Each row of the table is one of 18 films with (0001) faces. The ionisation energy, minimum direct gap and mean nearest-neighbour distance are given for each. The calculations used PBE and were run in VASP.

```
crystal          crystal structure                     film  ionisation energy (eV)  minimum direct gap (eV)  mean nearest-neighbour distance (Å)
Al2O3(0001)                   R-3c                    6.6 Å                   6.844                      4.9                                 1.79
LiTaO3(0001)                   R-3                   19.3 Å                   6.723                      4.4                                 1.96
La2Cl3F3(0001)                   –    9 Å, F at the surface                   6.867                      4.2                                 2.60
Lu2O3(0001)                  P-3m1                   11.5 Å                   6.617                      4.0                                 2.22
La2O3(0001)                  P-3m1                    6.2 Å                   5.610                      4.0                                 2.43
SiO2(0001)                  P3_121                   12.9 Å                   8.366                      3.7                                 1.61
LaCl3(0001)                 P6_3/m                    6.6 Å                   6.938                      3.4                                 2.80
TiZnO3(0001)                   R-3                    9.4 Å                   6.357                      3.2                                 1.90
La2Br3Cl3(0001)                  –   9 Å, Br at the surface                   6.823                      3.2                                 2.88
Y2O3(0001)                    R-3c                   10.1 Å                   3.523                      2.4                                 2.17
Li3Sb(0001)               P6_3/mmc                   16.7 Å                   3.107                      1.5                                 2.68
Te(0001)                    P3_221                    6.0 Å                   5.625                      0.9                                 3.10
SrZnCdP2(0001)                   –  15 Å, Zn at the surface                   4.935                      0.5                                 2.71
Rh2S3(0001)                      –   8 Å, Rh at the surface                   5.113                      0.5                                 2.28
Na3P(0001)                P6_3/mmc                   17.5 Å                   2.654                      0.4                                 2.90
HfC(0001)                 P6_3/mmc                   11.6 Å                   3.924                      0.4                                 2.22
Rb3Bi(0001)               P6_3/mmc                    5.8 Å                   2.167                      0.3                                 3.87
Sn3N4(0001)                 P6_3/m                    6.9 Å                   5.808                      0.3                                 2.02
```

- Which crystal has the highest ionisation energy? It is SiO2(0001), at 8.366 eV. The lowest belongs to Rb3Bi(0001), at 2.167 eV.
- A rough rule holds in this set. A larger minimum direct gap tends to come with a higher ionisation energy. Treat it as a tendency only.
- Here is a case that breaks the rule. Li3Sb(0001) has a minimum direct gap of 1.5 eV, Sn3N4(0001) one of 0.3 eV. So the minimum direct gap is larger for Li3Sb(0001). Its ionisation energy is 3.107 eV, though, and that is lower than 5.808 eV for Sn3N4(0001).
- Look at the 3 crystals that contain chlorine. On average their ionisation energy is 6.876 eV. For all the others it is 5.158 eV.